## Results: density, shortest interatomic distance and volume per atom of crystals with the diamond structure

For 12 crystals with the diamond structure, we calculated the density, shortest interatomic distance and volume per atom with PBEsol in the unnamed plane-wave code, and the results are collected below.

```
crystal  density (g/cm³)  shortest distance (Å)  volume per atom (Å³)
Na                  0.73                  3.243                  52.3
Bi                  7.55                  3.102                  46.0
Te                  4.82                  3.057                  44.0
Sb                  4.99                  2.974                  40.5
Y                   3.72                  2.958                  39.9
Mg                  1.03                  2.937                  39.0
Se                  4.35                  2.695                  30.1
Mo                  7.22                  2.429                  22.1
Si                  2.33                  2.353                  20.1
Ru                  8.57                  2.335                  19.6
Cu                  5.90                  2.265                  17.9
B                   2.19                  1.746                   8.2
```

The order by shortest interatomic distance and the order by volume per atom are identical for every crystal in the table. The shortest interatomic distance ranges from 1.746 Å for B up to 3.243 Å for Na.